# Table of bulk modulus and Debye temperature for crystals of space group C2/m

Using UPET, the bulk modulus and Debye temperature of the 15 crystals of space group C2/m collected in this table were computed with PET-OMat-S.

```
crystal	bulk modulus (GPa)	elastic Debye temperature (K)
ZrHf2WC4	253.8	564
AlIn2Cu3O6	135.5	433
Al8Si3C3	92.4	480
Hg4Te2SeS	45.9	142
Si5Pb	68.2	360
CoIr2Ru3	274.8	481
Al8Sn3C3	70.5	306
Ti2W5	222.1	300
In2NiAg	76.1	224
Ti3WO8	210.4	573
Fe2Ni4Pt3	124.0	346
V2Co3Cu3	184.6	448
Ag2SnPbS4	59.3	196
RuOs3P8	200.7	523
HfTiMo2Si4	158.2	415
```

There is a general tendency for the Debye temperature to be higher where the bulk modulus is higher. One deviation concerns Ti2W5 and Al8Si3C3, where the bulk modulus is higher for Ti2W5 (222.1 GPa, compared with 92.4 GPa for Al8Si3C3) but the Debye temperature of Ti2W5 (300 K) is lower than that of Al8Si3C3 (480 K). Among these crystals, Ti3WO8 has the highest Debye temperature, 573 K, and Hg4Te2SeS the lowest Debye temperature, 142 K.